This table covers 13 crystals of space group P-43m. Listed are density, formation energy and band gap, calculated at the PBE level with Quantum ESPRESSO.

```
crystal     density (g/cm³)  formation energy (eV/atom)  band gap (eV)
Al3InP4                3.00                     −0.5232           1.79
Mg4ZrN4                3.36                     −0.7374           2.45
Al3InAs4               4.13                     −0.4150           1.14
Cd4SeS3                4.80                     −0.6330           0.83
Zn4Te3Se               5.38                     −0.5036           0.95
In4PN3                 6.04                      0.1305           0.00
ZnCd3O4                6.16                     −1.0744           0.00
V4Co4SiSn3             7.34                     −0.1964           0.52
Hg4Te3Se               7.41                     −0.1538           0.00
In7Ag4Sn               7.51                     −0.0259           0.00
In7Cu4Sn               7.53                     −0.0149           0.00
Co4N                   7.91                      0.2958           0.00
In7Au4Sn               9.58                     −0.2305           0.00
```

- In most pairs of crystals, the one with the larger band gap has the lower density.
- V4Co4SiSn3 and In4PN3 do not fit this pattern. Band gap is larger for V4Co4SiSn3 (0.52 eV against 0.00 eV), while its density is higher (7.34 g/cm³ against 6.04 g/cm³).
- The 4 crystals that contain tin have a mean density of 7.99 g/cm³. The others average 5.35 g/cm³.
- In7Au4Sn has the highest density, 9.58 g/cm³, and Al3InP4 the lowest, 3.00 g/cm³.